Films that contain indium: surface energy and band gap

The surface energy and band gap given here for 13 films that contain indium are computed values. They come from r2SCAN calculations carried out with the unnamed plane-wave code.

| crystal | crystal structure | film | surface energy (J/m²) | band gap (eV) |
|---|---|---|---|---|
| GaIn(110) | CsCl type | 10.0 Å | 0.33 | 0.00 |
| Ga2InB2Sb5(11-20) | R3m | 4.1 Å | 0.33 | 1.27 |
| AlGaIn3Sb5(11-20) | R3m | 6.8 Å | 0.50 | 0.41 |
| In2AgAsSe2(100) | I-4m2 | 6.4 Å | 0.51 | 0.00 |
| InB3Sb2P2(11-20) | R3m | 3.7 Å | 0.52 | 1.19 |
| GaInO3(100) | C2/m | 12.7 Å | 0.59 | 2.47 |
| AlGa2In3P6(100) | C2 | 18.0 Å | 0.77 | 1.55 |
| Al2In2P3N(11-20) | P3m1 | 5.8 Å | 0.85 | 1.34 |
| In2CO(11-20) | P3m1 | 5.6 Å | 1.13 | 0.00 |
| Ti2In5(100) | P4/mbm | 14.9 Å | 1.22 | 0.00 |
| InPt3(111) | Cu3Au type | 4.6 Å | 1.49 | 0.00 |
| TaInO4(001) | P2/c | 10.4 Å | 1.53 | 3.33 |
| InN(110) | rock salt | 11.5 Å | 1.83 | 0.00 |

Averaged over the 5 crystals that contain gallium, the surface energy is 0.50 J/m². Averaged over the rest, it is 1.14 J/m². Band gap and surface energy show no clear relation in this table.